Point defects in crystals that contain nitrogen: distance to the site's neighbours and change in volume per atom

The values of distance to the site's neighbours and change in volume per atom shown here for 12 point defects in crystals that contain nitrogen were obtained from calculations with PBEsol, run in the unnamed plane-wave code.

| crystal | crystal structure | defect | mean distance to neighbours (Å) | change in volume (%) |
|---|---|---|---|---|
| HfN | rock salt | Lu-doped, cell of 54 atoms | 2.289 | 0.396 |
| Mg2PN3 | Cmc2_1 | 25% Sb | 2.498 | 10.504 |
| Zr4CN3 | C2/m | 8.33% S | 2.451 | 2.782 |
| Hf3N4 | I-43d | Au-doped, cell of 28 atoms | 2.413 | 1.568 |
| GaN | wurtzite | 2.78% Re | 2.005 | 0.572 |
| ZrTi3CrN5 | I4mm | 16.7% Sn | 2.175 | 4.012 |
| Sc5N4 | R-3m | 25% P | 2.517 | 11.307 |
| Nb4N3 | I4/mmm | B-doped, cell of 35 atoms | 2.188 | 1.039 |
| HfTi2CN2 | I4/mmm | B-doped, cell of 30 atoms | 2.196 | 1.095 |
| InAuGe2N4 | I-4 | Zn-doped, cell of 32 atoms | 2.117 | -1.039 |
| GaIn3AsN3 | Cm | 8.33% S, +1% biaxial strain in the (11-20) plane | 2.499 | 3.653 |
| Zn3N2 | Ia-3 | P-doped, cell of 40 atoms | 2.363 | 3.335 |

Among these crystals, Sc5N4 with 25% P has the largest change in volume per atom, 11.307 %, and Zn-doped InAuGe2N4 has the smallest, -1.039 %. Crystals with a larger distance to the site's neighbours tend to have a larger change in volume per atom as well, though not in every case. The tendency does not hold for Au-doped Hf3N4 and ZrTi3CrN5 with 16.7% Sn. Although the distance to the site's neighbours of Au-doped Hf3N4 is larger (2.413 Å compared with 2.175 Å), its change in volume per atom of 1.568 % is smaller than the 4.012 % of ZrTi3CrN5 with 16.7% Sn.